### The band gaps of crystals that contain sulfur

This table gives calculated band gaps for 7 crystals that contain sulfur. The method is r2SCANh, and the program is the unnamed code. Before these calculations, all structures were relaxed with a different method, rVV10. No calculation enters the mean atomic mass, which is fixed by the formula of each crystal.

```
crystal     structure  band gap (eV)  mean atomic mass (u)
VMnP2S6            C2          2.329                    36
HgSnS2             Pm          0.000                    96
GeSb2Te2S2        R3m          0.776                    91
Pb2SO           P-4m2          1.013                   116
VFeP2S6            C2          2.052                    36
WS2          P6_3/mmc          1.550                    83
ZrSeS              Cm          1.345                    67
```

The band gap ranges from 0.000 eV for HgSnS2 to 2.329 eV for VMnP2S6. In general, the band gap is smaller where the mean atomic mass is higher, though not in every case. Compare Pb2SO with HgSnS2: a higher mean atomic mass for Pb2SO (116 u against 96 u) comes with a larger band gap (1.013 eV against 0.000 eV).